The volume per atom and density below were calculated for 10 crystals of space group P3m1 with PET-OMat-S, using UPET 0.3.1. The mean atomic mass column is derived from the formula, not computed.

| crystal | mean atomic mass (u) | volume per atom (Å³) | density (g/cm³) |
|---|---|---|---|
| MnFePd9Pt | 105.3 | 15.047 | 11.62 |
| Co2Ni2SiGe | 56.0 | 11.217 | 8.29 |
| GaTlBi2 | 173.0 | 38.389 | 7.48 |
| AlCoAg | 64.6 | 14.470 | 7.41 |
| Ga5In3N8 | 50.3 | 13.353 | 6.26 |
| Zn2Pb2TeS3 | 96.1 | 29.012 | 5.50 |
| Ga2In4Sb5N | 101.8 | 30.948 | 5.46 |
| In2SbP | 95.6 | 31.390 | 5.06 |
| Ga3As2P | 65.0 | 22.810 | 4.73 |
| Zn5PbS6 | 60.5 | 22.181 | 4.53 |

Mean atomic mass and volume per atom mostly rise together: a higher mean atomic mass usually means a larger volume per atom. Compare MnFePd9Pt and In2SbP: the mean atomic mass of MnFePd9Pt is higher (105.3 u against 95.6 u), but its volume per atom is smaller (15.047 Å³ against 31.390 Å³).

Some of these crystals exist only on paper, and calculations like these cannot tell whether all of them can be made.